### Calculated Poisson's ratio and lattice parameter c for a set of crystals of space group C2 that contain phosphorus

The table below collects the Poisson's ratio and lattice parameter c of 8 crystals of space group C2 that contain phosphorus, all of which were calculated at the r2SCAN level with the unnamed code.

```
crystal,Poisson's ratio,c (Å)
Ga4Cu2P2SeS3,0.282,5.38
Zn2Ge2Sb3P,0.245,5.93
Ga6Sb2AsP3,0.232,8.09
Zn2Ge2SbP3,0.235,5.63
Ga4Cu2P2Se3S,0.283,5.47
Zn3SiGe2P6,0.236,7.65
Zn3Si2GeP6,0.239,7.61
Ga6SbAs2P3,0.231,7.98
```

In most of these crystals a higher Poisson's ratio is matched by a smaller lattice parameter c, although this holds as a tendency rather than a rule. One pair that goes against it is Zn3Si2GeP6 and Zn2Ge2SbP3. Although Zn3Si2GeP6 has the higher Poisson's ratio, 0.239 compared with 0.235, its lattice parameter c of 7.61 Å is larger than the 5.63 Å of Zn2Ge2SbP3. Those 4 crystals in the table that contain antimony show a mean Poisson's ratio of 0.236, the rest one of 0.260. Zn2Ge2SbP3 and Zn3SiGe2P6 have nearly the same Poisson's ratio, 0.235 and 0.236, but clearly different lattice parameters c, 5.63 Å and 7.65 Å.